This log entry collects the Debye temperature, longitudinal speed of sound and mean nearest-neighbour distance of 9 crystals that contain tellurium, calculated at the MACE-MPA-0 level in MACE.

```
crystal,structure,elastic Debye temperature (K),longitudinal speed of sound (km/s),mean nearest-neighbour distance (Å)
TaTeO,Cmmm,250.29,4.207,2.31
Na2TeO4,Cmcm,282.28,3.980,1.98
SrCa2Te3,C2/m,228.70,3.795,3.22
Cd5TeSe2S2,I-4m2,178.12,3.464,2.66
ZnCoTe2,P-4m2,206.32,3.439,2.56
Cd5Te4Se,I-4m2,151.52,3.041,2.83
CdPb4Te5,C2/m,153.10,2.833,3.19
TiNbTe2Se2,Pm,177.66,2.642,2.64
HfWTe2Se2,P2/m,160.40,2.423,2.66
```

The highest longitudinal speed of sound in the table belongs to TaTeO (4.207 km/s), the lowest longitudinal speed of sound to HfWTe2Se2 (2.423 km/s). There is a general tendency for a higher longitudinal speed of sound to come with a higher Debye temperature.

An exception is Cd5Te4Se against TiNbTe2Se2. Its longitudinal speed of sound is higher (3.041 km/s against 2.642 km/s), yet its Debye temperature is lower (151.52 K against 177.66 K). Those that contain selenium, 4 in number, average a longitudinal speed of sound of 2.893 km/s. For the other crystals the mean is 3.651 km/s.